Computed volumes per atom of crystals that contain zinc

Calculations with PBE, run in the unnamed plane-wave code, gave the volumes per atom of 13 crystals that contain zinc, which are listed in the table. The mean atomic mass in the table was not a result of the calculations but followed from the formula of each crystal.

```
crystal       structure  volume per atom (Å³)  mean atomic mass (u)
Zn2Sn5N           P-3m1                  21.7                 92.29
Zn3BeTe4          P-4m2                  27.7                 89.44
Sr3Zn        Cu3Au type                  41.1                 82.06
Y2Zn           P4_2/nmc                  29.0                 81.06
ZnSe2              Ibam                  23.5                 74.44
ZnSnP2     chalcopyrite                  23.2                 61.51
Zn3SeS2            P3m1                  21.3                 56.54
Cu2ZnSnS4           I-4                  20.4                 54.93
Zn2Cd3O5          I-4m2                  14.9                 54.80
ZnS            P4_12_12                  20.3                 48.72
ZnS3         Cu3Au type                  16.7                 40.39
Mg3ZnS4          P4/mmm                  17.6                 33.32
Mg5ZnS6           P-3m1                  17.7                 31.61
```

Across the table, the mean atomic mass was generally higher for crystals whose volume per atom was larger. Y2Zn did not follow this tendency. Its volume per atom was larger than that of Zn2Sn5N (29.0 Å³ against 21.7 Å³), yet its mean atomic mass was lower, at 81.06 u against 92.29 u. Although their volume per atom was almost equal, at 21.7 Å³ for Zn2Sn5N and 21.3 Å³ for Zn3SeS2, the mean atomic mass differed clearly, with 92.29 u for Zn2Sn5N and 56.54 u for Zn3SeS2. Sr3Zn gave the largest volume per atom of all the crystals listed (41.1 Å³), and Zn2Cd3O5 gave the smallest volume per atom (14.9 Å³).